**Calculated surface energy, band gap, electron affinity and ionisation energy of films with (11-20) faces**

The values in this table come from r2SCAN calculations in the unnamed plane-wave code and cover the surface energy, band gap, electron affinity and ionisation energy of 11 films with (11-20) faces.

<table>
<tr><th>crystal</th><th>crystal structure</th><th>film</th><th>surface energy (J/m²)</th><th>band gap (eV)</th><th>electron affinity (eV)</th><th>ionisation energy (eV)</th></tr>
<tr><td>AlGaBi2(11-20)</td><td>P3m1</td><td>8.9 Å</td><td>0.38</td><td>0.89</td><td>3.74</td><td>4.631</td></tr>
<tr><td>GaHgSbTe(11-20)</td><td>R3m</td><td>6.6 Å</td><td>0.32</td><td>0.52</td><td>4.55</td><td>5.075</td></tr>
<tr><td>GaInSb2(11-20)</td><td>P3m1</td><td>4.5 Å</td><td>0.36</td><td>1.55</td><td>3.74</td><td>5.293</td></tr>
<tr><td>In5P3N2(11-20)</td><td>R3m</td><td>7.8 Å</td><td>0.55</td><td>0.88</td><td>4.50</td><td>5.381</td></tr>
<tr><td>GaAlN2(11-20)</td><td>R3m</td><td>6.3 Å</td><td>2.24</td><td>2.44</td><td>3.47</td><td>5.902</td></tr>
<tr><td>AlP(11-20)</td><td>wurtzite</td><td>17.4 Å</td><td>0.95</td><td>2.20</td><td>3.71</td><td>5.911</td></tr>
<tr><td>LaAlO3(11-20)</td><td>R-3c</td><td>5.4 Å</td><td>1.36</td><td>4.15</td><td>1.77</td><td>5.916</td></tr>
<tr><td>MgTe(11-20)</td><td>NiAs type</td><td>12.5 Å</td><td>0.33</td><td>2.13</td><td>3.82</td><td>5.954</td></tr>
<tr><td>NaNbO3(11-20)</td><td>R3c</td><td>11.0 Å</td><td>1.01</td><td>3.05</td><td>3.74</td><td>6.787</td></tr>
<tr><td>CaSb2O6(11-20)</td><td>P-31m</td><td>5.3 Å</td><td>1.28</td><td>2.87</td><td>4.33</td><td>7.201</td></tr>
<tr><td>Al2O3(11-20)</td><td>R-3c</td><td>9.6 Å</td><td>2.27</td><td>4.03</td><td>3.20</td><td>7.228</td></tr>
</table>

The table shows a tendency for the band gap to increase along with the ionisation energy. The tendency does not hold between CaSb2O6(11-20) and LaAlO3(11-20): the ionisation energy is 7.201 eV for CaSb2O6(11-20) and 5.916 eV for LaAlO3(11-20), but the band gap is 2.87 eV for CaSb2O6(11-20) and 4.15 eV for LaAlO3(11-20), so CaSb2O6(11-20) has the smaller band gap. Likewise, MgTe(11-20) reaches a higher ionisation energy than GaAlN2(11-20), 5.954 eV compared with 5.902 eV, while its band gap is smaller, with 2.13 eV for MgTe(11-20) and 2.44 eV for GaAlN2(11-20). The 4 crystals that contain oxygen have a mean ionisation energy of 6.783 eV, the others a mean of 5.450 eV.